Calculated bulk modulus, estimated Vickers hardness and basal-plane lattice thermal conductivity at 300 K of crystals that contain boron

In the table that follows, each of 16 crystals that contain boron is listed with its bulk modulus, estimated Vickers hardness and basal-plane lattice thermal conductivity at 300 K, as calculated in UPET with PET-OMat-S.

```
crystal            bulk modulus (GPa)  estimated Vickers hardness (GPa)  basal-plane lattice thermal conductivity at 300 K (W/(m K))
BP (wurtzite)                     157                              23.9                                                          379
B2SbAs (P-4m2)                    107                              14.1                                                          289
B5SbAs3P (R3m)                    124                              16.6                                                          253
B2SbP (P-4m2)                     119                              15.2                                                          195
B3PN2 (I-4m2)                     255                              31.2                                                          175
B7Sb2As2P3 (R3m)                  127                              16.5                                                          168
GaBP2 (P-4m2)                     110                              11.4                                                           77
AlGa2BN4 (P-42m)                  209                              21.1                                                           74
Al2GaBN4 (I-4)                    216                              22.0                                                           60
AlBP2 (R3m)                       104                              10.4                                                           56
GaB2SbAs2 (I-4m2)                  88                               9.3                                                           56
Ga2BSbAs2 (P3m1)                   68                               6.8                                                           32
Ga3B2P5 (R3m)                      99                               9.6                                                           30
AlGaBP3 (P3m1)                     95                               8.7                                                           26
AlGaBAs3 (P3m1)                    75                               6.9                                                           22
In2BP3 (I-4m2)                     79                               5.8                                                           11
```

If we order the crystals by estimated Vickers hardness, the basal-plane lattice thermal conductivity at 300 K mostly increases along the list, so a higher estimated Vickers hardness tends to come with a higher basal-plane lattice thermal conductivity at 300 K. One exception is Al2GaBN4 compared with B2SbAs. Its estimated Vickers hardness of 22.0 GPa exceeds the 14.1 GPa of B2SbAs, while its basal-plane lattice thermal conductivity at 300 K of 60 W/(m K) is lower than the 289 W/(m K) of B2SbAs. The 8 crystals that contain gallium have a mean basal-plane lattice thermal conductivity at 300 K of 47 W/(m K), while the others average 191 W/(m K).